# Results: work function and density of states near the Fermi level of films that contain titanium

Below are the work function and density of states near the Fermi level of 14 films that contain titanium. Every value was computed with PBE using SIESTA. For the structures, we used geometries relaxed with PBEsol.

```
crystal         crystal structure                     film  work function (eV)  DOS within 0.2 eV of the Fermi level (states/eV per atom)
MgTi(110)               CsCl type                    7.1 Å                 3.6                                                       1.71
TiAlCoNi(110)                P4mm                    6.2 Å                 4.1                                                       0.70
TiSi2(100)                   Fddd                    3.6 Å                 3.7                                                       0.62
TiReSi(10-10)               P-62m                   19.5 Å                 4.3                                                       0.47
ZrTiVN3(11-20)               P3m1                    9.1 Å                 2.7                                                       0.49
TiSi(010)                       –  12 Å, Ti at the surface                 3.3                                                       0.68
ZrTiSi2(100)               Pmn2_1                    5.6 Å                 3.6                                                       0.54
TiNbN2(001)              I4_1/amd                    8.6 Å                 2.7                                                       0.49
TiNiSi4(11-20)               R-3m                    3.6 Å                 4.1                                                       0.48
TiSiGe(100)                  Fdd2                    3.7 Å                 3.7                                                       0.59
TiIrSi2(010)               P2_1/m                    4.0 Å                 4.7                                                       0.55
Ti2InC(11-20)            P6_3/mmc                    7.8 Å                 3.0                                                       0.84
TiNiGe2(010)               Pmn2_1                   11.5 Å                 3.7                                                       0.53
TiPt(001)                    Pmma                   19.3 Å                 3.4                                                       1.00
```

The table shows no clear relationship between the work function and the density of states near the Fermi level. Of all the entries, MgTi(110) comes out with the highest density of states near the Fermi level (1.71 states/eV per atom) and TiReSi(10-10) with the lowest density of states near the Fermi level (0.47 states/eV per atom).